For 9 crystals that contain palladium, the degree of spin polarisation near the Fermi level, maximum atomic spin moment and density of states near the Fermi level given below were obtained from r2SCAN calculations performed with VASP 6.6.1. The mean atomic mass is not a calculated quantity but follows directly from the chemical formula.

| crystal | mean atomic mass (u) | degree of spin polarisation (%) | max. spin moment of an atom (μB) | DOS within 0.2 eV of the Fermi level (states/eV per atom) |
|---|---|---|---|---|
| MnFeNi3Pd3 (P-4m2) | 75.77 | 46.28 | 4.0 | 0.478 |
| CoPdGe (P4/nmm) | 79.33 | 78.62 | 1.0 | 0.593 |
| Fe2Ni3Pd2Pt (Pmm2) | 86.96 | 57.32 | 3.4 | 0.593 |
| Al2Ni5Pd (I4/mmm) | 56.73 | 64.19 | 0.4 | 0.598 |
| FePd3 (P4/mmm) | 93.78 | 51.21 | 3.3 | 0.660 |
| MnCoPdPt (Pmmm) | 103.84 | 53.78 | 4.0 | 0.669 |
| MnCoPdPt (Pmm2) | 103.84 | 55.87 | 4.0 | 0.677 |
| Co2PdGe (Heusler) | 74.23 | 56.35 | 1.6 | 0.835 |
| Co2Ni2Pd (R-3m) | 68.33 | 74.42 | 2.0 | 1.094 |

Of all entries, Co2Ni2Pd shows the highest density of states near the Fermi level, 1.094 states/eV per atom, and MnFeNi3Pd3 the lowest, 0.478 states/eV per atom. Within this set, the density of states near the Fermi level does not vary in any consistent way with the degree of spin polarisation near the Fermi level. The mean density of states near the Fermi level is 0.774 states/eV per atom for the 5 crystals that contain cobalt and 0.582 states/eV per atom for the rest of the set.